Values of density, static permittivity, maximum zone-centre phonon frequency without LO shift and refractive index calculated for crystals that contain carbon

Listed below are the density, static permittivity, maximum zone-centre phonon frequency without LO shift and refractive index of 9 crystals that contain carbon, as calculated with PBEsol using VASP.

| crystal | density (g/cm³) | static relative permittivity | max. phonon at Γ, no LO shift (cm⁻¹) | long-wavelength refractive index |
|---|---|---|---|---|
| TiSi3C4 (Amm2) | 3.406 | 15.3 | 804.4 | 3.2 |
| SrC2 (P-1) | 3.320 | 9.3 | 1859.2 | 1.9 |
| GeCO4 (I-4) | 3.731 | 6.1 | 992.0 | 1.8 |
| CaCN2 (I-42d) | 1.750 | 6.2 | 2070.8 | 1.7 |
| Si4SnC5 (P3m1) | 4.241 | 11.2 | 915.3 | 2.8 |
| TiCO4 (F-43m) | 2.103 | 7.8 | 1157.5 | 1.8 |
| CO2 (P4_12_12) | 3.219 | 7.1 | 1242.3 | 1.8 |
| CO2 (P3_121) | 3.397 | 8.4 | 1178.1 | 1.9 |
| GeC (wurtzite) | 5.923 | 11.0 | 754.0 | 2.8 |

Of the crystals listed, CaCN2 has the highest maximum zone-centre phonon frequency without LO shift (2070.8 cm⁻¹) and GeC the lowest maximum zone-centre phonon frequency without LO shift (754.0 cm⁻¹). The maximum zone-centre phonon frequencies without LO shift and densities in the table are broadly anticorrelated: crystals with a higher maximum zone-centre phonon frequency without LO shift mostly show a lower density. This trend is not followed by SrC2 and TiCO4. For SrC2, the maximum zone-centre phonon frequency without LO shift is 1859.2 cm⁻¹ and the density is 3.320 g/cm³, while for TiCO4 they are 1157.5 cm⁻¹ and 2.103 g/cm³. Thus the maximum zone-centre phonon frequency without LO shift of SrC2 is higher, but its density is higher.